Results for carbon interstitials: density of states near the Fermi level and defect formation energy

Collected below are the density of states near the Fermi level and defect formation energy of 14 carbon interstitials, obtained from PBE calculations carried out with Quantum ESPRESSO.

```
crystal   crystal structure                                                                      defect  DOS within 0.4 eV of the Fermi level (states/eV per atom)  defect formation energy (eV)
HfWN2                 P-6m2                                            C interstitial, cell of 37 atoms                                                        0.2                          3.95
Zr3HfN4              I4/mmm                                            C interstitial, cell of 33 atoms                                                        0.3                          4.23
ZrHf2C2N               P3m1  C interstitial, +2.4% biaxial strain in the (0001) plane, cell of 25 atoms                                                        0.2                          4.09
Hf3N2                  R-3m                                            C interstitial, cell of 36 atoms                                                        0.3                         -1.25
IrO2                 rutile                                            C interstitial, cell of 25 atoms                                                        0.5                          3.81
Ti4CN3               P4/mmm                                            C interstitial, cell of 33 atoms                                                        0.3                          5.38
AlCu                   R-3m                                            C interstitial, cell of 33 atoms                                                        0.3                          1.86
TaW3N4                 Amm2                                            C interstitial, cell of 25 atoms                                                        0.4                          3.63
LaSe              rock salt                                            C interstitial, cell of 33 atoms                                                        0.5                          1.85
Si4GeC3               P-43m                                            C interstitial, cell of 33 atoms                                                        0.0                          0.95
Zr2HfN3               P-3m1                                            C interstitial, cell of 37 atoms                                                        0.3                          4.27
Ti3NbN4              P4/mmm                                            C interstitial, cell of 33 atoms                                                        0.4                          5.14
MoN                P6_3/mmc                                            C interstitial, cell of 33 atoms                                                        0.4                          4.06
HfMoN2                P-6m2                                            C interstitial, cell of 37 atoms                                                        0.3                          4.33
```

- Ordering the crystals by defect formation energy does not bring any clear order into their values of density of states near the Fermi level.
- Within this set, the C interstitial in Ti4CN3 shows the highest defect formation energy and the C interstitial in Hf3N2 the lowest.
- A mean defect formation energy of 3.78 eV holds for the 10 crystals that contain nitrogen, and one of 2.12 eV for all other entries.

The defects are neutral, and their energies refer to atoms exchanged with the pure elements.